For 10 films that contain tin, the ionisation energy, band gap and electron affinity were calculated with PBEsol using GPAW 26.7.0, and the results are collected in the table. Before these calculations, the structures were relaxed with r2SCAN.

| crystal | crystal structure | film | ionisation energy (eV) | band gap (eV) | electron affinity (eV) |
|---|---|---|---|---|---|
| SnSiO4(110) | C222_1 | 10.2 Å | 8.201 | 2.53 | 5.670 |
| HfSnO4(100) | P2_1/m | 11.3 Å | 7.039 | 2.02 | 5.024 |
| SnS2(001) | Fd-3m | 7.8 Å | 5.827 | 0.95 | 4.874 |
| Si3Ge2SnC2(11-20) | P3m1 | 9.0 Å | 4.711 | 0.15 | 4.557 |
| PbSnS2(010) | Amm2 | 8.2 Å | 5.136 | 1.05 | 4.083 |
| GeSnTeSe(11-20) | R3m | 6.3 Å | 4.781 | 0.72 | 4.059 |
| Si3Sn(010) | Fmm2 | 4.8 Å, H-capped | 4.995 | 1.05 | 3.941 |
| GeSnSeS(11-20) | R3m | 8.0 Å | 4.661 | 0.89 | 3.767 |
| Si2Sn(100) | I-4m2 | 4.1 Å, H-capped | 4.719 | 1.39 | 3.333 |
| Si5Sn(11-20) | P3m1 | 6.0 Å, H-capped | 4.722 | 1.46 | 3.257 |

The ionisation energy and the electron affinity mostly rose together: crystals with a higher ionisation energy generally showed a larger electron affinity. Against this tendency, Si3Sn(010) had a higher ionisation energy than Si3Ge2SnC2(11-20) (4.995 eV against 4.711 eV) but an electron affinity that was smaller (3.941 eV against 4.557 eV).